The table below lists the ionisation energy, electron affinity and band gap of 14 films that contain selenium, all calculated with r2SCAN in the unnamed code. All structures were relaxed with PBEsol before these calculations.

\begin{tabular}{lrrrrr}
\hline
crystal & crystal structure & film & ionisation energy (eV) & electron affinity (eV) & band gap (eV) \\
\hline
Sn2Pb3Te4Se(100) & I4mm & 6.7 Å & 4.3 & 4.10 & 0.2 \\
GeBi2Te2Se2(10-11) & R-3m & 3.6 Å & 4.5 & 4.20 & 0.3 \\
GeSe2(110) & Pa-3 & 9.6 Å & 4.7 & 4.01 & 0.7 \\
SnPb4Se5(11-20) & R-3m & 4.3 Å & 4.8 & 3.17 & 1.6 \\
PbSe(110) & rock salt & 8.7 Å & 4.9 & 3.53 & 1.4 \\
ZnHg4Te4Se(11-20) & R3m & 6.7 Å & 5.2 & 4.07 & 1.1 \\
GaCuSe2(110) & I-42d & 5.9 Å & 5.5 & 4.71 & 0.8 \\
ZnBe2CdTe3Se(010) & Cm & 10.3 Å & 5.7 & 3.38 & 2.3 \\
ZrSe2(100) & P2\_1/c & 19.2 Å & 5.8 & 5.28 & 0.5 \\
ZnHgSeS(11-20) & R3m & 4.1 Å & 5.9 & 3.84 & 2.1 \\
CdSe(10-10) & wurtzite & 18.6 Å & 5.9 & 4.54 & 1.4 \\
Zn4Se3S(11-20) & R3m & 5.9 Å & 6.0 & 3.54 & 2.4 \\
Mg5Se2S3(010) & Cm & 6.1 Å & 6.2 & 2.80 & 3.4 \\
MgCdSeS(11-20) & P3m1 & 8.3 Å & 6.6 & 3.70 & 2.9 \\
\hline
\end{tabular}

Of all the crystals listed, MgCdSeS(11-20) has the highest ionisation energy (6.6 eV) and Sn2Pb3Te4Se(100) the lowest (4.3 eV). On the whole, crystals with a higher ionisation energy also tend to have a larger band gap, although the trend is not without exceptions. ZrSe2(100) and SnPb4Se5(11-20) go against this tendency: with an ionisation energy of 5.8 eV, ZrSe2(100) exceeds SnPb4Se5(11-20) (4.8 eV) in this respect, yet its band gap, 0.5 eV, is smaller than that of SnPb4Se5(11-20), 1.6 eV. CdSe(10-10) likewise breaks the pattern when set beside ZnBe2CdTe3Se(010). With 5.9 eV, its ionisation energy is higher than the 5.7 eV of ZnBe2CdTe3Se(010), but its band gap (1.4 eV) is smaller than that of ZnBe2CdTe3Se(010) (2.3 eV). Taken as a group, the 4 crystals that contain sulfur average 6.2 eV in ionisation energy, against 5.1 eV for all other entries.